The mean nearest-neighbour distance, surface energy and ionisation energy of films with (001) faces that contain oxygen

What follows is a table of 11 films with (001) faces that contain oxygen with their mean nearest-neighbour distance, surface energy and ionisation energy, each value calculated with PBEsol in Quantum ESPRESSO 7.5.

\begin{tabular}{lrrrrr}
\hline
crystal & crystal structure & film & mean nearest-neighbour distance (Å) & surface energy (J/m²) & ionisation energy (eV) \\
\hline
SiGeO4(001) & P-42\_1m & 11.2 Å & 1.797 & 2.62 & 6.44 \\
HfO2(001) & rutile & 4.8 Å & 1.990 & 2.40 & 4.76 \\
YNbO4(001) & P2\_1 & 10.6 Å & 2.007 & 1.81 & 3.56 \\
MgZr2O5(001) & Cmcm & 5.2 Å & 1.935 & 1.68 & 5.48 \\
ZrO2(001) & P4\_2/mnm & 6.5 Å & 1.950 & 1.51 & 6.51 \\
ZrSO(001) & P2\_13 & 8.5 Å & 2.156 & 1.49 & 4.88 \\
ZrGeO4(001) & I4\_1/a & 7.9 Å & 1.833 & 1.08 & 7.56 \\
CdSnO3(001) & C2/m & 21.1 Å & 2.060 & 0.97 & 6.98 \\
HfTiO4(001) & C2/m & 21.7 Å & 1.941 & 0.95 & 6.85 \\
NbGaO4(001) & C2/m & 6.3 Å & 1.884 & 0.67 & 6.95 \\
AgReO4(001) & I4\_1/a & 5.7 Å & 1.847 & 0.21 & 7.06 \\
\hline
\end{tabular}

No crystal in the table has an ionisation energy above that of ZrGeO4(001), which is 7.56 eV, or below that of YNbO4(001), which is 3.56 eV. The surface energy and the ionisation energy broadly run against each other here, so that a higher surface energy usually comes with a lower ionisation energy. Not every pair fits, though. ZrGeO4(001) has a surface energy of 1.08 J/m² and NbGaO4(001) one of 0.67 J/m², so ZrGeO4(001) is the one with the higher surface energy, and still its ionisation energy of 7.56 eV is higher than the 6.95 eV of NbGaO4(001). A similar surface energy does not guarantee a similar ionisation energy: ZrO2(001) and ZrSO(001) have surface energies of 1.51 J/m² and 1.49 J/m² but ionisation energies of 6.51 eV and 4.88 eV.